**Exercise: shear modulus and minimum optical phonon frequency of crystals of four elements**

The table lists 15 crystals of four elements together with their shear modulus and minimum optical phonon frequency. All values were calculated with SevenNet-0 in SevenNet.

| crystal | shear modulus (GPa) | min. optical phonon at Γ (cm⁻¹) |
|---|---|---|
| YAl3In2N6 (Cm) | 64 | 85.96 |
| La2ScFeO6 (P-6m2) | 44 | 64.72 |
| ZrHfW2C4 (C2/m) | 87 | 54.49 |
| CaZn6CdS8 (P-42m) | 21 | 60.90 |
| Ni3PtSi3Ge (Pm) | 36 | 78.73 |
| Si2GeSnO8 (C2) | 24 | 61.22 |
| YTi2AgO6 (Pmn2_1) | 49 | 61.80 |
| CdSi2PbO7 (C2) | 44 | 52.23 |
| Sc2SeSO (P6_3mc) | 34 | 42.50 |
| BaHfAl2O6 (P4/mmm) | 93 | -220.14 |
| VW2MoC4 (Pmm2) | 130 | 94.22 |
| CaYPS (P4/mmm) | 39 | 111.88 |
| BaNb2PbO6 (P4/mmm) | 65 | -34.74 |
| HfZn2SiO6 (P2_1/c) | 96 | 50.80 |
| La4TeSO4 (Cmmm) | 19 | -34.22 |

Look at the column for the minimum optical phonon frequency. Its largest entry, 111.88 cm⁻¹, is that of CaYPS. Its smallest entry, -220.14 cm⁻¹, is that of BaHfAl2O6. Does the minimum optical phonon frequency follow the shear modulus? For these crystals, no clear pattern emerges. Of the crystals in the table, 3 contain hafnium. Their average minimum optical phonon frequency is -38.28 cm⁻¹. For the remaining crystals the average is 53.77 cm⁻¹. Look at the signs of the phonon frequencies in the table. A negative value marks an imaginary frequency. Such a frequency tells us that this form of the structure is not stable.